### Density and mean nearest-neighbour distance for a set of crystals that contain phosphorus

UPET calculations with PET-OMat-S gave the density and mean nearest-neighbour distance of the 7 crystals that contain phosphorus in the table. Mean atomic masses come from the chemical formulas, not from the calculations.

| crystal | structure | density (g/cm³) | mean atomic mass (u) | mean nearest-neighbour distance (Å) |
|---|---|---|---|---|
| TaNbP2 | Imm2 | 8.7 | 84 | 2.541 |
| Ga2In3AsP4 | Imm2 | 4.6 | 68 | 2.490 |
| CrFePd2P2 | P-62m | 7.7 | 64 | 2.406 |
| Na3PSe4 | I-43m | 3.4 | 52 | 2.535 |
| Al7Sb3AsP3 | P1 | 3.5 | 52 | 2.464 |
| Fe2P | P4/nmm | 7.0 | 48 | 2.195 |
| CrP | Pnma | 5.7 | 41 | 2.305 |

Of all entries, TaNbP2 reaches the largest mean nearest-neighbour distance, 2.541 Å, while Fe2P has the smallest mean nearest-neighbour distance, 2.195 Å. In this table, a larger mean nearest-neighbour distance usually comes with a higher mean atomic mass. The tendency fails for Na3PSe4 compared with CrFePd2P2. Its mean nearest-neighbour distance is larger (2.535 Å against 2.406 Å), but its mean atomic mass is lower (52 u against 64 u).